Cohesive energy and c-axis phonon-limited electron mobility at 300 K calculated for crystals of two elements

Using VASP with r2SCAN, we computed the cohesive energy and c-axis phonon-limited electron mobility at 300 K of 8 crystals of two elements, and the table reports the results. Mobilities combine HSE06 bands (VASP) with GGA electron–phonon couplings (Quantum ESPRESSO).

| crystal | cohesive energy (eV/atom) | c-axis phonon-limited electron mobility at 300 K (cm²/(V s)) |
|---|---|---|
| AlAs (wurtzite) | 3.9 | 296.6 |
| AlP (P4_2/mnm) | 4.2 | 404.3 |
| SnS2 (I-42d) | 3.4 | 80.8 |
| MgSe (NiAs type) | 3.6 | 147.9 |
| AlN (wurtzite) | 5.8 | 582.8 |
| MgTe (NiAs type) | 3.0 | 212.9 |
| MgS (NiAs type) | 4.0 | 133.3 |
| GaN (wurtzite) | 4.4 | 1663.4 |

Of all entries, GaN shows the highest c-axis phonon-limited electron mobility at 300 K and SnS2 the lowest, at 1663.4 cm²/(V s) and 80.8 cm²/(V s) respectively. A higher cohesive energy is mostly accompanied by a higher c-axis phonon-limited electron mobility at 300 K in this set, though not in every case. An example that departs from the trend is MgS. Its cohesive energy of 4.0 eV/atom lies above the 3.0 eV/atom of MgTe, yet its c-axis phonon-limited electron mobility at 300 K is lower: 133.3 cm²/(V s) against 212.9 cm²/(V s).